## Crystals that contain manganese: net spin moment per atom, density and mean nearest-neighbour distance

Below are the net spin moment per atom, density and mean nearest-neighbour distance of 9 crystals that contain manganese. We calculated them with PBEsol, using CP2K 2026.2.

| crystal | structure | net moment per atom (μB) | density (g/cm³) | mean nearest-neighbour distance (Å) |
|---|---|---|---|---|
| MnInH3 | R3m | 0.26 | 7.10 | 1.843 |
| MnAg2GeTe4 | I-42m | 0.59 | 6.95 | 2.836 |
| MnCdSe2 | R-3m | 0.00 | 6.40 | 2.733 |
| SrMn7O12 | Im-3 | 1.35 | 5.45 | 1.976 |
| MnInF3 | R3m | 1.00 | 4.99 | 2.233 |
| MnInBr3 | R3m | 1.00 | 4.64 | 2.732 |
| MgMn | CsCl type | 0.00 | 3.82 | 2.818 |
| MnInCl3 | R3m | 1.00 | 3.77 | 2.611 |
| CaMnC2O6 | R-3 | 0.50 | 3.19 | 1.493 |

There is no clear link between density and mean nearest-neighbour distance in this table. Down one group the density follows no single direction: MnInF3 4.99 g/cm³, MnInCl3 3.77 g/cm³, MnInBr3 4.64 g/cm³.